Below, transverse speed of sound and density for 15 crystals that contain carbon. All of it was calculated in UPET at the PET-OMat-S level.

| crystal | transverse speed of sound (km/s) | density (g/cm³) |
|---|---|---|
| TaWCN (P-6) | 3.23 | 14.1 |
| HfTa2NbC4 (C2/m) | 3.85 | 12.2 |
| Hf2TaSiC2 (P3m1) | 3.24 | 11.7 |
| TaNbCN (Pmm2) | 4.13 | 11.0 |
| TaNbVC3 (C2/m) | 4.38 | 9.4 |
| ErZrC4 (Pmmm) | 2.46 | 8.1 |
| NbVC2 (Imma) | 5.09 | 6.8 |
| TiV2C (Cmcm) | 4.20 | 5.8 |
| TiCrAlC (P-3m1) | 4.87 | 4.6 |
| Ti12Si4BC (P-62m) | 4.55 | 4.5 |
| Si5GeSnC (Amm2) | 2.72 | 3.9 |
| TiSi3C4 (P-4m2) | 5.04 | 3.3 |
| MgZn3C4N8 (C2) | 2.66 | 2.9 |
| Si7C (Pm) | 5.08 | 2.5 |
| Li4P3C2N (Amm2) | 2.27 | 1.3 |

Knowing the transverse speed of sound here tells you little about the density. Looking at density, the range runs from 1.3 g/cm³ for Li4P3C2N up to 14.1 g/cm³ for TaWCN.